Calculated with r2SCAN in the unnamed code, the c-axis product of resistivity and mean free path, shear modulus, bulk modulus and Poisson's ratio of 9 crystals that contain boron are collected in the table below.

| crystal | c-axis product of resistivity and mean free path (×10⁻¹⁶ Ω m²) | shear modulus (GPa) | bulk modulus (GPa) | Poisson's ratio |
|---|---|---|---|---|
| LuB2 (P6/mmm) | 12.318 | 183.11 | 182.49 | 0.12 |
| HfNbB2 (R-3m) | 9.739 | 124.18 | 206.03 | 0.25 |
| WMoB (P3m1) | 7.807 | 168.51 | 284.21 | 0.25 |
| Zr2BC (P-3m1) | 8.023 | 109.30 | 192.90 | 0.26 |
| Mg2Ni3B (R-3m) | 7.664 | 82.98 | 151.80 | 0.27 |
| HfTiB2 (P4/mmm) | 6.552 | 88.60 | 172.62 | 0.28 |
| TiNbB (P3m1) | 33.550 | 69.70 | 139.74 | 0.29 |
| YAg2B2C (I4/mmm) | 16.074 | 53.02 | 138.47 | 0.33 |
| W2SiB (P-6m2) | 8.377 | 83.27 | 266.83 | 0.36 |

Bulk modulus ranges from 138.47 GPa for YAg2B2C up to 284.21 GPa for WMoB. Bulk modulus and shear modulus tend to rise together here, with some exceptions. Against the tendency, W2SiB shows a higher bulk modulus than LuB2 (266.83 GPa vs. 182.49 GPa), while its shear modulus is lower (83.27 GPa vs. 183.11 GPa).